### Table of minimum direct gap and ionisation energy for films that contain phosphorus

Calculations with PBE+D3(BJ), carried out in SIESTA, gave the minimum direct gap and ionisation energy of 9 films that contain phosphorus shown in the table. All crystal structures had been relaxed with PBE before these calculations.

\begin{tabular}{lrrrr}
\hline
crystal & crystal structure & film & minimum direct gap (eV) & ionisation energy (eV) \\
\hline
AlGa2B2P5(11-20) & R3m & 3.6 Å & 1.5 & 5.336 \\
In5As3P2(11-20) & R3m & 4.3 Å & 1.9 & 5.130 \\
AlGaPN(11-20) & R3m & 5.3 Å & 0.8 & 5.149 \\
AlGa2As2P(11-20) & P3m1 & 4.0 Å & 2.0 & 5.405 \\
LiPN2(110) & I-42d & 4.8 Å & 2.8 & 5.643 \\
Al3GaAs3P(11-20) & R3m & 6.0 Å & 0.4 & 5.243 \\
Al2Ga3As4P(11-20) & R3m & 4.0 Å & 2.0 & 5.385 \\
AlIn4As3P2(11-20) & R3m & 6.4 Å & 0.7 & 5.038 \\
Al3BP4(010) & Cm & 5.6 Å & 0.8 & 5.391 \\
\hline
\end{tabular}

A tendency was seen for the ionisation energy to be higher in crystals with a larger minimum direct gap. Compared with Al3BP4(010), In5As3P2(11-20) had a larger minimum direct gap (1.9 eV against 0.8 eV) but a lower ionisation energy (5.130 eV against 5.391 eV), contrary to the trend.